We calculated the distance to the site's neighbours and change in volume per atom of 17 silver-doped crystals with EAM, using LAMMPS. The results are collected in the table.

| crystal | crystal structure | defect | mean distance to neighbours (Å) | change in volume (%) |
|---|---|---|---|---|
| FePd3 | Cu3Au type | Ag-doped, cell of 32 atoms | 2.73 | 0.463 |
| Al2Pt | antifluorite | Ag-doped, cell of 24 atoms | 2.61 | 1.462 |
| Al | fcc | Ag-doped, cell of 36 atoms | 2.87 | 0.060 |
| Mg2Al5 | I4/mmm | Ag-doped, cell of 35 atoms | 2.97 | -0.951 |
| AuPd | R-3m | Ag-doped, −0.5% biaxial strain in the (0001) plane, cell of 32 atoms | 2.83 | -0.073 |
| Ni5Pd | C2/m | Ag-doped, cell of 36 atoms | 2.63 | 1.765 |
| Mo | bcc | Ag-doped, cell of 32 atoms | 2.75 | 0.509 |
| TiAu4 | I4/m | Ag-doped, cell of 30 atoms | 2.92 | -0.147 |
| Au | fcc | Ag-doped, cell of 27 atoms | 2.89 | -0.141 |
| TaWMo2 | Heusler | Ag-doped, cell of 32 atoms | 2.79 | 0.611 |
| Fe3Ni | Fm-3m | Ag-doped, cell of 32 atoms | 2.55 | 1.577 |
| Au2Pb | Imma | Ag-doped, +2.4% biaxial strain in the (110) plane, cell of 36 atoms | 2.87 | 0.170 |
| Mg | hcp | Ag-doped, cell of 36 atoms | 3.14 | -1.034 |
| ZrNi2 | cubic Laves | Ag-doped, cell of 24 atoms | 2.52 | 3.275 |
| MgAuPd6 | P4/mmm | Ag-doped, cell of 32 atoms | 2.79 | 0.329 |
| W | bcc | Ag-doped, cell of 32 atoms | 2.76 | 0.661 |
| FeNi4 | I4/m | Ag-doped, cell of 30 atoms | 2.58 | 2.242 |

Of the crystals in the table, Ag-doped Mg has the largest distance to the site's neighbours (3.14 Å) and Ag-doped ZrNi2 the smallest (2.52 Å). Crystals with a larger change in volume per atom mostly have a smaller distance to the site's neighbours.

The tendency does not hold for Ag-doped TaWMo2 and Ag-doped FePd3. With 0.611 % against 0.463 %, Ag-doped TaWMo2 has the larger change in volume per atom, but with 2.79 Å against 2.73 Å, its distance to the site's neighbours is larger. Averaged over the 4 crystals that contain nickel, the distance to the site's neighbours is 2.57 Å. The remaining crystals give a mean of 2.84 Å.